**Calculated bulk modulus, Poisson's ratio, shear modulus and lattice parameter a for crystals with the zinc-blende structure**

All 12 crystals with the zinc-blende structure in the table were calculated in MACE 0.3.16 with MACE-MPA-0, and the bulk modulus, Poisson's ratio, shear modulus and lattice parameter a given are the resulting values.

```
crystal  bulk modulus (GPa)  Poisson's ratio  shear modulus (GPa)   a (Å)
BSb                  139.35            0.311                60.40  5.3013
GaP                   80.21            0.281                41.22  5.5075
TiC                  201.91            0.368                58.42  4.7122
HgS                   48.41            0.358                15.16  6.0101
AlSb                  53.65            0.298                25.00  6.2085
GaN                  153.01            0.236                97.85  4.5378
CuI                   38.23            0.339                13.78  6.0846
GaSb                  49.09            0.280                25.32  6.2032
BeSe                  85.94            0.269                46.85  5.2188
GaAs                  64.63            0.281                33.23  5.7391
RbF                   18.04            0.445                 2.08  6.2766
CuCl                  36.51            0.382                 9.36  5.4317
```

On the whole, crystals with a higher shear modulus also have a higher bulk modulus, though the trend is not strict. This does not hold for BSb and TiC. The shear modulus of BSb is higher (60.40 GPa against 58.42 GPa), but its bulk modulus of 139.35 GPa is lower than the 201.91 GPa of TiC.